The table gives calculated outward shift of the neighbours, maximum shift of a host atom and defect formation energy for 12 indium vacancies. The calculations were done in SevenNet at the SevenNet-0+D3(BJ) level.

```
crystal	crystal structure	defect	mean outward shift of neighbours (Å)	max. shift of a host atom (Å)	defect formation energy (eV)
In2CdO4	spinel	In vacancy, cell of 27 atoms	0.2	0.258	8.444
YSc2In3N6	P3m1	In vacancy (site 1 of 3), cell of 35 atoms	0.2	0.169	1.576
GaInN2	Pmc2_1	In vacancy, cell of 31 atoms	0.1	0.268	6.161
In2SeS	P-6m2	In vacancy (next to 1 In and 3 S), cell of 31 atoms	0.0	1.232	2.610
ZnIn2S4	spinel	In vacancy, cell of 27 atoms	-0.1	0.308	3.781
In3SbAs2	Cm	In vacancy (site 5 of 6), cell of 23 atoms	-0.3	0.316	1.997
InAs	wurtzite	In vacancy, cell of 35 atoms	-0.4	0.374	1.305
Al2GaIn2P5	Pm	In vacancy (site 4 of 4), cell of 39 atoms	-0.4	0.519	2.777
Al3In2As5	Imm2	In vacancy, cell of 29 atoms	-0.4	0.485	1.860
GaInAs2	R3m	In vacancy, cell of 27 atoms	-0.4	0.482	1.633
Ga2In2SeS3	P3m1	In vacancy (next to 1 Ga and 3 S), cell of 31 atoms	-0.5	1.575	2.219
GaInSeS	P3m1	In vacancy (next to 1 In and 3 S), cell of 47 atoms	-0.8	1.336	1.848
```

The In vacancy in Ga2In2SeS3 comes out with the largest maximum shift of a host atom in the table, 1.575 Å, while the In vacancy in YSc2In3N6 has the smallest, 0.169 Å. When we compare the outward shift of the neighbours with the maximum shift of a host atom, we see that a larger outward shift of the neighbours usually comes with a smaller maximum shift of a host atom. This does not hold for the In vacancy in In2SeS and the In vacancy in InAs, though: the outward shift of the neighbours of the In vacancy in In2SeS is larger (0.0 Å compared with -0.4 Å), yet its maximum shift of a host atom is larger than that of the In vacancy in InAs (1.232 Å compared with 0.374 Å). The 3 crystals that contain selenium have a mean maximum shift of a host atom of 1.381 Å, compared with 0.353 Å for the others.

All defects here are neutral. Their energies are given for atoms exchanged with the pure elements.